The following table contains calculated band gap and formation energy for 18 crystals that contain lutetium. The calculations were done with PBE in SIESTA 5.4.2.

<table>
<tr><th>crystal</th><th>band gap (eV)</th><th>formation energy (eV/atom)</th></tr>
<tr><td>LuN2 (fluorite)</td><td>0.0</td><td>-0.07</td></tr>
<tr><td>LuMn6Ge2Sn4 (P6/mmm)</td><td>0.0</td><td>-0.18</td></tr>
<tr><td>LuAg2 (I4/mmm)</td><td>0.0</td><td>-0.31</td></tr>
<tr><td>LuGaSb (Imma)</td><td>0.0</td><td>-0.35</td></tr>
<tr><td>Lu2ScAl9 (P-3m1)</td><td>0.0</td><td>-0.43</td></tr>
<tr><td>LuAu (CsCl type)</td><td>0.0</td><td>-0.88</td></tr>
<tr><td>LuI2 (fluorite)</td><td>0.0</td><td>-1.13</td></tr>
<tr><td>Lu2Se2S (P-6m2)</td><td>0.8</td><td>-1.67</td></tr>
<tr><td>SrLuGaO4 (I4mm)</td><td>3.4</td><td>-2.76</td></tr>
<tr><td>LuScO3 (I4/mcm)</td><td>0.8</td><td>-2.90</td></tr>
<tr><td>Lu2ScAlO6 (P4/mmm)</td><td>2.6</td><td>-3.05</td></tr>
<tr><td>LuScSi2O7 (C2)</td><td>4.5</td><td>-3.20</td></tr>
<tr><td>Lu2TaNbO8 (C2)</td><td>3.5</td><td>-3.23</td></tr>
<tr><td>LuYAl2O6 (P4/mmm)</td><td>2.9</td><td>-3.29</td></tr>
<tr><td>LuTaO4 (P2_1/c)</td><td>3.7</td><td>-3.34</td></tr>
<tr><td>LaLu5ScAlO12 (Cm)</td><td>3.8</td><td>-3.53</td></tr>
<tr><td>LuYO3 (P6_3/mmc)</td><td>3.2</td><td>-3.56</td></tr>
<tr><td>LuYSc2O6 (P-6m2)</td><td>3.0</td><td>-3.61</td></tr>
</table>

There is a general tendency for the formation energy to be lower when the band gap is larger. The tendency does not hold for LuScSi2O7 and LuYSc2O6. The band gap of LuScSi2O7 is larger (4.5 eV, against 3.0 eV for LuYSc2O6). Its formation energy is higher (-3.20 eV/atom, against -3.61 eV/atom). I find a mean band gap of 3.1 eV for the 10 crystals that contain oxygen, and 0.1 eV for the rest.